This table covers 7 crystals of space group Pm-3m. The columns give mean nearest-neighbour distance, minimum optical phonon frequency and maximum zone-centre phonon frequency without LO shift, calculated with MACE-MPA-0+D3(BJ) using MACE 0.3.16.

```
crystal  mean nearest-neighbour distance (Å)  min. optical phonon at Γ (cm⁻¹)  max. phonon at Γ, no LO shift (cm⁻¹)
Ca3ZnO4                                 2.34                          -115.95                                   417
Ti3AlN                                  2.21                           208.32                                   531
K8SeS3                                  3.19                            68.87                                   180
Ca3SnO                                  2.60                           119.45                                   288
K8SeO3                                  2.88                           -43.43                                   245
ScIn3N4                                 2.31                           114.73                                   449
Sr3ZnO4                                 2.50                          -220.30                                   354
```

Of all entries, K8SeS3 has the largest mean nearest-neighbour distance (3.19 Å). Ti3AlN has the smallest (2.21 Å). The crystal with the top rank for the mean nearest-neighbour distance has the bottom rank for the maximum zone-centre phonon frequency without LO shift, and so on down the list without exception. Some entries in the phonon table are negative. These are imaginary frequencies, listed with a minus sign. They show that the structure is unstable as given.